The table below lists the elastic constant C44, lattice thermal conductivity at 300 K and elastic constant C11 of 9 crystals that contain gallium, as calculated with PET-OMat-S in UPET 0.3.1.

\begin{tabular}{lrrr}
\hline
crystal & C44 (GPa) & lattice thermal conductivity at 300 K (W/(m K)) & C11 (GPa) \\
\hline
Ga4SbAs2P (R3m) & 32.0 & 14.86 & 106.54 \\
Ga2InN3 (I-4m2) & 114.0 & 76.11 & 280.39 \\
Al3Ga2InSb6 (P3m1) & 21.0 & 11.91 & 77.18 \\
AlGa2SbAs2 (I-4m2) & 43.8 & 20.73 & 107.05 \\
GaBPN (P3m1) & 84.0 & 104.12 & 314.25 \\
AlGa2In2Sb5 (I-4m2) & 30.0 & 9.67 & 74.85 \\
AlGaBi2 (R3m) & 18.1 & 10.86 & 68.27 \\
GaInN2 (P-4m2) & 104.1 & 88.25 & 261.69 \\
MgGa2Se4 (I-42m) & 20.4 & 8.57 & 56.36 \\
\hline
\end{tabular}

- The elastic constant C44 is highest for Ga2InN3, with 114.0 GPa, and lowest for AlGaBi2, with 18.1 GPa.
- As a rule, those crystals whose elastic constant C44 is higher also have an elastic constant C11 that is higher.
- Not every pair follows the trend. Ga2InN3, whose elastic constant C44 is higher than that of GaBPN (114.0 GPa versus 84.0 GPa), has an elastic constant C11 of 280.39 GPa, which is lower than the 314.25 GPa found for GaBPN.
- The 3 crystals that contain nitrogen have a mean elastic constant C44 of 100.7 GPa, compared with 27.6 GPa for the others.